## Calculated volume per atom, formation energy and minimum direct gap of crystals that contain zinc

The table lists the volume per atom, formation energy and minimum direct gap of 12 crystals that contain zinc, which we calculate with vdW-DF-cx in SIESTA 5.4.2.

| crystal | structure | volume per atom (Å³) | formation energy (eV/atom) | minimum direct gap (eV) |
|---|---|---|---|---|
| ZnCdAs4 | F222 | 23.657 | -0.0174 | 0.76 |
| Mg2Zn3Te4Se | R3m | 29.067 | -0.5431 | 0.82 |
| Zn3Cd5Se7S | R3m | 26.474 | -0.5796 | 0.64 |
| ZnPbS2 | Cm | 23.529 | -0.6628 | 1.78 |
| TiZnCu2S4 | I-42m | 18.745 | -0.9054 | 0.87 |
| Zn5SeS4 | R3m | 20.069 | -0.9114 | 1.75 |
| Mg2ZnCdSe4 | Cm | 26.660 | -0.9405 | 1.50 |
| ZnAl2S4 | spinel | 18.176 | -1.3108 | 2.48 |
| Ca2Zn5O7 | R3m | 13.347 | -2.0317 | 1.19 |
| BaZnAsF | P4/nmm | 20.988 | -2.0495 | 0.38 |
| Mg3Zn2CdO6 | Pm | 12.859 | -2.0839 | 1.28 |
| ZnWO4 | P2/c | 11.098 | -2.0996 | 2.80 |

Sorting the rows by formation energy shows that the volume per atom mostly grows along with it, so a higher formation energy tends to mean a larger volume per atom. The tendency does not hold for ZnPbS2 and Mg2ZnCdSe4. Although ZnPbS2 has the higher formation energy of the two, -0.6628 eV/atom against -0.9405 eV/atom, its volume per atom of 23.529 Å³ is smaller than the 26.660 Å³ of Mg2ZnCdSe4. We split the table into the 3 crystals that contain oxygen and the others. The mean volume per atom is 12.435 Å³ for the first group and 23.041 Å³ for the second. Whether all of these crystals can be made lies outside what such calculations show, and some are known only on paper.